### Calculated band gaps of crystals of space group I-42d

Calculated values (PBE, FLEUR) of the band gaps are tabulated for 6 crystals of space group I-42d. The calculations used structures previously relaxed with PBEsol. Mean atomic masses are taken from the formulas, not from the calculations.

```
crystal,band gap (eV),mean atomic mass (u)
LiBO2,7.363,12.44
AlAgSe2,1.178,73.20
MgCdTe2,1.609,97.98
AlAgS2,1.926,49.74
AlAgTe2,1.187,97.51
GeS2,2.460,45.58
```

The band gap of LiBO2, 7.363 eV, is the largest band gap in the table. At the other end stands AlAgSe2 with 1.178 eV. Where the mean atomic mass is higher, the band gap is mostly smaller. An exception is MgCdTe2: its mean atomic mass is higher than that of AlAgSe2 (97.98 u against 73.20 u), yet its band gap is larger (1.609 eV against 1.178 eV).